Computed minimum direct gap, ionisation energy and electron affinity across films with (010) faces that contain nitrogen

Calculated with HSE06@PBE in GPAW 26.7.0, the minimum direct gap, ionisation energy and electron affinity of 10 films with (010) faces that contain nitrogen are collected in the table below. The geometries used here were relaxed with PBE in an earlier step.

```
crystal          crystal structure                   film  minimum direct gap (eV)  ionisation energy (eV)  electron affinity (eV)
YAl3N4(010)                     Cm                  8.2 Å                    3.053                     5.1                   2.146
Si2N2O(010)                 Cmc2_1                  8.3 Å                    4.494                     7.5                   3.078
ZnSiN2(010)                 Pna2_1                 12.6 Å                    4.090                     7.1                   3.215
YInB2N4(010)                    Cm                  4.3 Å                    1.801                     4.9                   3.227
AlGa2P2N(010)                    –  7 Å, P at the surface                    2.599                     6.0                   3.502
AlGa2N3(010)                  Imm2                 14.3 Å                    3.309                     6.8                   3.525
Mg2ZnSi3N6(010)                 Cm                  4.6 Å                    2.429                     6.0                   3.613
NaNO2(010)                    Imm2                 13.7 Å                    3.925                     7.5                   3.672
SiGeN2O(010)                    Cc                  5.7 Å                    3.343                     7.2                   3.966
ZnGeN2(010)                 Pna2_1                  6.5 Å                    2.866                     6.9                   4.142
```

Where the ionisation energy is higher, the minimum direct gap is usually larger too. The tendency fails for AlGa2P2N(010) and YAl3N4(010). Although AlGa2P2N(010) has the higher ionisation energy, 6.0 eV against 5.1 eV, its minimum direct gap of 2.599 eV is smaller than the 3.053 eV of YAl3N4(010). A mean minimum direct gap of 3.921 eV holds for the 3 crystals that contain oxygen. The remaining ones average 2.878 eV. At 4.494 eV, the minimum direct gap of Si2N2O(010) is the largest in the set, and at 1.801 eV, that of YInB2N4(010) is the smallest.